# A comparison of longitudinal speed of sound and formation energy across crystals that contain titanium

Here we consider 15 crystals that contain titanium and report their longitudinal speed of sound and formation energy, which were calculated at the PBEsol level with Quantum ESPRESSO 7.5.

| crystal | structure | longitudinal speed of sound (km/s) | formation energy (eV/atom) |
|---|---|---|---|
| TiAg | P4/nmm | 4.907 | −0.08 |
| TiSi3C4 | P-43m | 10.150 | −0.12 |
| TiMo2B6 | R-3m | 9.178 | −0.63 |
| Ti2AlB6 | R-3m | 11.364 | −0.75 |
| TiRu | CsCl type | 6.651 | −0.75 |
| TiTa3C4 | P4/mmm | 7.125 | −0.78 |
| TiTaC2 | P4/mmm | 7.841 | −0.87 |
| TiV2B6 | R-3m | 11.262 | −0.90 |
| Hf3TiC4 | Pm-3m | 6.749 | −0.95 |
| TiPN3 | Amm2 | 9.124 | −0.95 |
| ZrTi2B6 | R-3m | 10.730 | −1.07 |
| MgTiN2 | I-42d | 8.198 | −1.33 |
| YTi3N4 | Pm-3m | 9.168 | −1.71 |
| HfTi2N3 | I4/mmm | 7.826 | −1.93 |
| ZrTiO4 | I4_1/amd | 7.694 | −3.25 |

Within this table, the longitudinal speed of sound and the formation energy show no clear relation to each other. With longitudinal speeds of sound of 7.826 km/s and 7.694 km/s, HfTi2N3 and ZrTiO4 are almost alike in this respect, but their formation energies, −1.93 eV/atom and −3.25 eV/atom, are clearly apart.